# Mean nearest-neighbour distance, formation energy and density in crystals of space group C2/m, computed values

For 15 crystals of space group C2/m, mean nearest-neighbour distance, formation energy and density were computed using PBEsol in VASP, and the results are collected below. Unlike the other columns, the mean atomic mass needs no calculation, only the formula. Some of these crystals exist only on paper. Calculations like these cannot say which ones can be made.

| crystal | mean nearest-neighbour distance (Å) | formation energy (eV/atom) | density (g/cm³) | mean atomic mass (u) |
|---|---|---|---|---|
| Ni8Pd3Pt | 2.53 | 0.020 | 11.39 | 81.99 |
| LiCuAgTe2 | 2.70 | -0.065 | 5.67 | 86.71 |
| Ge3SnTe4 | 2.96 | -0.130 | 6.50 | 105.88 |
| Cd2Au3 | 2.88 | -0.155 | 15.11 | 163.15 |
| Zr2V2ReW | 2.75 | -0.242 | 10.78 | 109.06 |
| Al2GaTe3 | 2.84 | -0.246 | 5.71 | 84.41 |
| NbAl6W | 2.68 | -0.269 | 5.97 | 54.83 |
| CdPb5Te6 | 3.11 | -0.347 | 8.17 | 159.50 |
| Sn7TeSe6 | 2.97 | -0.419 | 6.30 | 102.31 |
| KCu3S2 | 2.40 | -0.503 | 4.73 | 48.98 |
| CsLaNi4As4 | 2.50 | -0.523 | 7.07 | 80.63 |
| CsCrBr3 | 2.80 | -1.231 | 4.61 | 84.92 |
| Na3InCo2O6 | 2.05 | -1.440 | 5.31 | 33.14 |
| ZrZnO3 | 1.99 | -2.646 | 5.13 | 40.92 |
| Mg2P2O7 | 1.63 | -2.654 | 3.15 | 20.23 |

Crystals with a higher mean atomic mass mostly have a larger mean nearest-neighbour distance as well, though not in every case. Compare LiCuAgTe2 with Al2GaTe3. The mean atomic mass of LiCuAgTe2 is 86.71 u, that of Al2GaTe3 84.41 u, and yet the mean nearest-neighbour distance of LiCuAgTe2 (2.70 Å) is smaller than that of Al2GaTe3 (2.84 Å). Of all entries, CdPb5Te6 has the largest mean nearest-neighbour distance (3.11 Å) and Mg2P2O7 the smallest (1.63 Å).